We calculated the outward shift of the neighbours and defect formation energy of 9 point defects in crystals that contain antimony with PBE in VASP 6.6.1. The results are collected in the table.

| crystal | crystal structure | defect | mean outward shift of neighbours (Å) | defect formation energy (eV) |
|---|---|---|---|---|
| Al3SbAs2 | P3m1 | As-on-Sb antisite (site 2 of 2), cell of 36 atoms | -0.148 | -0.833 |
| AlInSbAs | R3m | As-on-Sb antisite, cell of 28 atoms | -0.144 | -0.380 |
| Al4SbAsP2 | Cm | As-on-P antisite (site 2 of 2), cell of 32 atoms | 0.069 | 0.175 |
| GaSb | I-4m2 | Sb vacancy, cell of 31 atoms | -0.101 | 0.904 |
| NiSb2 | Pnnm | Sb vacancy, cell of 23 atoms | 0.077 | 1.434 |
| Al2Ga2Sb2AsP | Pm | Al-on-Sb antisite (site 2 of 2), cell of 32 atoms | -0.121 | 1.674 |
| Al8Sb3As2P3 | P3m1 | Sb-on-Al antisite (next to 1 As and 3 Sb), cell of 48 atoms | 0.296 | 1.807 |
| VSbC2 | R3m | Sb-on-V antisite, cell of 28 atoms | 0.182 | 1.917 |
| ScPtSb | half-Heusler | Pt-on-Sc antisite, cell of 24 atoms | 0.048 | 4.239 |

In general, the defect formation energy is higher where the outward shift of the neighbours is larger. The As-on-P antisite in Al4SbAsP2 does not follow this tendency: its outward shift of the neighbours is larger than that of the Al-on-Sb antisite in Al2Ga2Sb2AsP (0.069 Å compared with -0.121 Å), yet its defect formation energy is lower (0.175 eV compared with 1.674 eV). The same holds for the Sb vacancy in NiSb2 relative to the Pt-on-Sc antisite in ScPtSb: the outward shift of the neighbours is larger for the Sb vacancy in NiSb2 (0.077 Å vs. 0.048 Å), whereas the defect formation energy is lower (1.434 eV vs. 4.239 eV). The outward shift of the neighbours ranges from -0.148 Å for the As-on-Sb antisite in Al3SbAs2 to 0.296 Å for the Sb-on-Al antisite in Al8Sb3As2P3. The defects carry no charge, and the pure elements serve as the reservoir for exchanged atoms in the energies.